Density of states near the Fermi level, degree of spin polarisation near the Fermi level and maximum atomic spin moment across crystals that contain nickel

This table gives density of states near the Fermi level, degree of spin polarisation near the Fermi level and maximum atomic spin moment for 12 crystals that contain nickel. Calculations done in FLEUR at the PW91 level. Relaxation was done separately, with PBEsol. The mean atomic mass column comes from the formula, not from the calculations.

```
crystal        structure  DOS within 0.2 eV of the Fermi level (states/eV per atom)  degree of spin polarisation (%)  mean atomic mass (u)  max. spin moment of an atom (μB)
FeNiGe          P6_3/mmc                                                        1.0                               53                    62                             2.103
MnNi3PdPt3          P4mm                                                        1.3                                3                   115                             3.143
Fe2NiPt             Pmmm                                                        0.6                               40                    91                             2.712
MnFe2Ni2Pt3         Pmmm                                                        0.8                               33                   109                             3.309
MnNi3         Cu3Au type                                                        1.1                               12                    58                             3.037
MnCoNi6           P4/mmm                                                        1.1                               61                    58                             3.194
Ni3Pt         Cu3Au type                                                        1.6                               61                    93                             0.660
Fe2Co3Ni3          P-4m2                                                        0.7                               49                    58                             2.725
FeNi5PdRe         P4/mmm                                                        1.3                               33                    80                             3.021
Co3Ni3Ru2          P-4m2                                                        1.5                                7                    69                             1.252
Fe4CoNi3          I4/mmm                                                        0.9                               27                    57                             2.509
MnFe5Co2NiPt          Pm                                                        1.0                               22                    71                             2.745
```

The density of states near the Fermi level of Ni3Pt is the highest here, 1.6 states/eV per atom. That of Fe2NiPt is the lowest, 0.6 states/eV per atom. Sorting by mean atomic mass says little about density of states near the Fermi level here. The 7 crystals that contain iron average 0.9 states/eV per atom in density of states near the Fermi level. The others average 1.3 states/eV per atom.

The calculations say nothing about whether each crystal can be made. Some of them exist only on paper.